Table of densities of states near the Fermi level for crystals of space group P3m1

For 9 crystals of space group P3m1, the table gives the densities of states near the Fermi level as calculated with PBEsol+D3(BJ) in GPAW. We take the structures from an earlier relaxation with PBE+D3(BJ). We take the mean atomic mass from the formula, not from the calculations.

```json
[
  {"crystal": "GaCuSb2Se5", "DOS within 0.2 eV of the Fermi level (states/eV per atom)": 0.203, "mean atomic mass (u)": 85.7},
  {"crystal": "GaB3P2N2", "DOS within 0.2 eV of the Fermi level (states/eV per atom)": 0.212, "mean atomic mass (u)": 24.0},
  {"crystal": "AlB3P2N2", "DOS within 0.2 eV of the Fermi level (states/eV per atom)": 0.226, "mean atomic mass (u)": 18.7},
  {"crystal": "Ga2Au2Se3S", "DOS within 0.2 eV of the Fermi level (states/eV per atom)": 0.344, "mean atomic mass (u)": 100.3},
  {"crystal": "Ga2Ag2Se3S", "DOS within 0.2 eV of the Fermi level (states/eV per atom)": 0.401, "mean atomic mass (u)": 78.0},
  {"crystal": "GaAgTeSe", "DOS within 0.2 eV of the Fermi level (states/eV per atom)": 0.426, "mean atomic mass (u)": 96.0},
  {"crystal": "SnTeSe", "DOS within 0.2 eV of the Fermi level (states/eV per atom)": 0.511, "mean atomic mass (u)": 108.4},
  {"crystal": "AuAsPF", "DOS within 0.2 eV of the Fermi level (states/eV per atom)": 0.599, "mean atomic mass (u)": 80.5},
  {"crystal": "CuBiNF", "DOS within 0.2 eV of the Fermi level (states/eV per atom)": 0.632, "mean atomic mass (u)": 76.4}
]
```

Across the table, density of states near the Fermi level and mean atomic mass vary without a clear pattern between them.